# Crystals of space group R3m, calculated Fermi velocity and volume per atom

Calculated Fermi velocity and volume per atom for 8 crystals of space group R3m. Method PBEsol, program VASP 6.6.1. The mean atomic mass needs no calculation and is given from the formula.

| crystal | mean atomic mass (u) | mean Fermi velocity (×10⁵ m/s) | volume per atom (Å³) |
|---|---|---|---|
| MnHgTe2 | 128 | 2.7 | 32.2 |
| SrHfBiSb | 149 | 6.1 | 29.8 |
| CdNiTeSe | 94 | 3.8 | 24.3 |
| CuGeAsTe | 85 | 4.6 | 24.2 |
| CdRuP2 | 69 | 3.7 | 20.3 |
| AlCuNCl | 35 | 2.5 | 15.6 |
| ZrCrCN | 42 | 3.0 | 10.4 |
| MnCoN2 | 35 | 2.5 | 9.3 |

Crystals with a larger volume per atom mostly have a higher mean atomic mass as well. Counterexample: volume per atom of MnHgTe2 is larger than that of SrHfBiSb (32.2 Å³, 29.8 Å³), yet the mean atomic mass of MnHgTe2 is lower (128 u, 149 u). Averaged over the 3 crystals that contain nitrogen, the volume per atom is 11.8 Å³. Over the rest it is 26.2 Å³. MnHgTe2 has the largest volume per atom in the table, 32.2 Å³. MnCoN2 has the smallest, 9.3 Å³.